The following band gap and ionisation energy values were obtained from Quantum ESPRESSO calculations with PBE+D3. The set comprised 11 sheets that contain bismuth. The crystal structures had been relaxed with PBE+D3(BJ) beforehand.

```
crystal,form,band gap (eV),ionisation energy (eV)
Bi2Te3,2 layers,0.566,4.97
Bi2Te2S,single layer,0.972,5.39
Bi2Se3,single layer,0.952,5.94
BiSbTe3,2 layers,0.459,4.80
Bi3SbTe6,single layer,0.936,5.22
Bi2Te2Se,single layer,0.920,5.38
LiBiCl4,2 layers,2.883,7.46
BiSbTe2Se,2 layers,0.433,4.88
BiSbI6,2 layers,2.215,6.13
BiI3,2 layers,2.453,6.38
BiSbTeSe2,2 layers,0.563,5.31
```

A larger band gap mostly went together with a higher ionisation energy. Bi2Te3 and BiSbTeSe2 went against this trend. Bi2Te3 had the larger band gap of the two (0.566 eV against 0.563 eV), yet its ionisation energy was lower: 4.97 eV against 5.31 eV.